Here we have 11 films with (100) faces that contain carbon, and for each one the table lists the surface energy and mean nearest-neighbour distance, which we calculated with PET-OMAD-S in UPET.

| crystal | crystal structure | film | surface energy (J/m²) | mean nearest-neighbour distance (Å) |
|---|---|---|---|---|
| Hf5C2N3(100) | R-3m | 8.4 Å | 3.70 | 2.127 |
| NbW2CN2(100) | C2 | 9.1 Å | 3.11 | 2.108 |
| Nb2CN(100) | Imm2 | 7.6 Å | 3.11 | 2.095 |
| Zr5CN4(100) | C2/m | 4.7 Å | 2.95 | 2.090 |
| Hf2TaC3(100) | C2/m | 13.6 Å | 1.85 | 2.207 |
| Ti3MoSi2C6(100) | C2 | 9.7 Å | 1.75 | 1.901 |
| Ti2SiC(100) | P2_1/m | 4.7 Å | 1.59 | 2.222 |
| Nb2TeC(100) | Imm2 | 8.0 Å | 1.18 | 2.302 |
| ZrZnAgC2(100) | I-4m2 | 4.1 Å | 1.00 | 2.027 |
| Si5Ge3C2(100) | I-4m2 | 3.6 Å | 0.90 | 2.064 |
| Zr4As4C(100) | I4/mmm | 7.0 Å | 0.79 | 2.454 |

If you try to match surface energy against mean nearest-neighbour distance, nothing systematic comes out here. For the surface energy, the 4 crystals that contain nitrogen give a mean of 3.22 J/m², and all the others a mean of 1.29 J/m².